## Table of crystals of space group R3m that contain carbon with density of states near the Fermi level, density and lattice parameter a

I computed density of states near the Fermi level, density and lattice parameter a for 18 crystals of space group R3m that contain carbon with rev-vdW-DF2, using VASP 6.6.1. The results are in the table. I took the mean atomic mass from the formula, not from the calculations.

```
crystal      DOS within 0.2 eV of the Fermi level (states/eV per atom)  density (g/cm³)  a (Å)  mean atomic mass (u)
SnB4C2                                                            0.17            4.685  2.781                 26.57
Si3GeC6                                                           0.17            3.740  2.816                 22.90
Ge2C3                                                             0.13            5.298  2.907                 36.26
Si3Ge2C5                                                          0.13            4.002  2.991                 28.96
GaMo2C                                                            0.54            8.645  3.023                 68.41
Si3C2                                                             0.16            3.011  3.128                 21.66
Si3SnPbC3                                                         0.22            6.086  3.138                 55.77
Sn2C3                                                             0.16            6.305  3.147                 54.69
NbSiC2                                                            0.55            4.734  3.159                 36.25
TaSiC2                                                            0.43            7.598  3.162                 58.26
GePbTeC                                                           0.24            8.037  3.309                104.86
Si3Ge2Sn2C3                                                       0.15            4.937  3.320                 50.30
TiBeTeC                                                           0.69            5.283  3.337                 49.12
SiSn6C3                                                           0.40            6.229  3.358                 77.64
ZrBeTeC                                                           0.71            5.973  3.378                 59.96
In4SnC2                                                           0.30            6.560  3.590                 86.00
GeSn4C3                                                           0.22            6.372  3.712                 72.94
GePb4C3                                                           0.22            8.821  3.891                117.18
```

Where the mean atomic mass is higher, the lattice parameter a is mostly larger as well. Compare GaMo2C and TiBeTeC. The mean atomic mass of GaMo2C is higher (68.41 u against 49.12 u), but its lattice parameter a, 3.023 Å, is smaller than that of TiBeTeC, 3.337 Å. Crystals that contain lead (3 of them) show a mean lattice parameter a of 3.446 Å. The others show 3.187 Å. The lattice parameter a is largest for GePb4C3, with 3.891 Å, and smallest for SnB4C2, with 2.781 Å.